## Table of ionisation energy, electron affinity and minimum direct gap for sheets that contain titanium

Using GPAW with LDA, we calculated the ionisation energy, electron affinity and minimum direct gap of 10 sheets that contain titanium. The table summarises these values. We take the crystal structures as relaxed earlier with PBE+D3(BJ).

| crystal | form | ionisation energy (eV) | electron affinity (eV) | minimum direct gap (eV) |
|---|---|---|---|---|
| Hf2TiSnS8 | 2 layers | 6.485 | 6.230 | 0.534 |
| Ti2CO2 | 2 layers | 7.016 | 6.106 | 0.911 |
| TiCdCl6 | single layer | 7.963 | 6.047 | 1.962 |
| HfTiS4 | 2 layers | 6.187 | 6.030 | 0.197 |
| TiSeS | single layer | 6.390 | 5.989 | 0.759 |
| ZrTiN2Cl2 | single layer | 7.076 | 5.944 | 1.553 |
| ZrHf2TiS8 | 2 layers | 6.343 | 5.920 | 0.423 |
| Hf2TiS6 | 2 layers | 6.279 | 5.910 | 0.411 |
| TiS3 | 2 layers | 5.573 | 5.425 | 0.170 |
| TiPtSnSe6 | single layer | 5.485 | 5.085 | 0.513 |

- Crystals with a higher ionisation energy mostly have a larger electron affinity as well, although this is a tendency rather than a strict rule.
- Not every pair follows this. Although TiCdCl6 has a higher ionisation energy than Hf2TiSnS8 (7.963 eV against 6.485 eV), its electron affinity is smaller (6.047 eV against 6.230 eV).
- Likewise, ZrTiN2Cl2 and HfTiS4 do not follow the tendency. With 7.076 eV, the ionisation energy of ZrTiN2Cl2 is higher than the 6.187 eV of HfTiS4, but its electron affinity of 5.944 eV is smaller than the 6.030 eV found for HfTiS4.